We calculated the band gaps of 15 crystals that contain oxygen with vdW-DF2, using SIESTA, and collected the results in the table below. The crystal structures used here had been relaxed beforehand with PBE+D3(BJ). The mean atomic mass in the table comes straight from the formula, not from the calculations.

| crystal | band gap (eV) | mean atomic mass (u) |
|---|---|---|
| Bi4BrCl3O4 (Amm2) | 2.5 | 91 |
| CoNiO4 (R-3m) | 0.0 | 30 |
| SiSb2O5 (Imm2) | 0.6 | 44 |
| WMoO4 (P-6m2) | 0.4 | 57 |
| LiBiO2 (P4mm) | 1.6 | 62 |
| AuBiO2 (P4mm) | 0.0 | 109 |
| NbWO4 (P-6m2) | 0.0 | 57 |
| Sb2CO5 (Imm2) | 1.1 | 42 |
| GeSb2O5 (Imm2) | 0.3 | 50 |
| TiWO4 (P-6m2) | 0.0 | 49 |
| RuWO4 (P-6m2) | 0.0 | 58 |
| CuBiO2 (P4mm) | 0.0 | 76 |
| FeNiO4 (R-3m) | 0.0 | 30 |
| CrO3 (Ama2) | 1.9 | 25 |
| YAgH4O4 (P2/m) | 1.7 | 26 |

The 4 crystals that contain tungsten have a mean band gap of 0.1 eV, compared with 0.9 eV for the others. Comparing the band gap with the mean atomic mass across the table shows no clear pattern.